Crystals that contain silicon: computed Fermi velocity and density of states near the Fermi level

Collected here are the Fermi velocity and density of states near the Fermi level of 11 crystals that contain silicon, as obtained from LDA calculations in GPAW. Before these calculations, all structures were relaxed with PBEsol. Derived from the formula alone, the mean atomic mass is not a calculated result.

\begin{tabular}{lrrr}
\hline
crystal & mean Fermi velocity (×10⁵ m/s) & mean atomic mass (u) & DOS within 0.2 eV of the Fermi level (states/eV per atom) \\
\hline
VNiSi (half-Heusler) & 1.456 & 45.91 & 1.4 \\
CoSi (P6\_3/mmc) & 3.521 & 43.51 & 0.8 \\
TiPtSi2 (Pmmm) & 4.437 & 74.78 & 0.5 \\
NiRuSi2 (P4/mmm) & 4.796 & 53.98 & 0.3 \\
WSiGe (I4mm) & 4.879 & 94.85 & 0.2 \\
CoSi (zinc blende) & 5.772 & 43.51 & 0.5 \\
NiPtSiGe (P4mm) & 6.106 & 88.62 & 0.3 \\
SiSn2Pb (R3m) & 6.151 & 118.18 & 0.2 \\
SiPbAs2 (P3m1) & 6.499 & 96.28 & 0.4 \\
PdPtSi (I-4m2) & 6.754 & 109.86 & 0.4 \\
Si2Sn (antifluorite) & 11.022 & 58.29 & 0.6 \\
\hline
\end{tabular}

Where the mean atomic mass is higher, the density of states near the Fermi level is mostly lower. TiPtSi2 and NiRuSi2 run against this tendency: the mean atomic mass of TiPtSi2 is higher (74.78 u against 53.98 u), yet its density of states near the Fermi level is higher (0.5 states/eV per atom against 0.3 states/eV per atom). Further, the density of states near the Fermi level of SiPbAs2 (0.4 states/eV per atom) is higher than that of NiPtSiGe (0.3 states/eV per atom), even though SiPbAs2 has the higher mean atomic mass of the two, with 96.28 u against 88.62 u.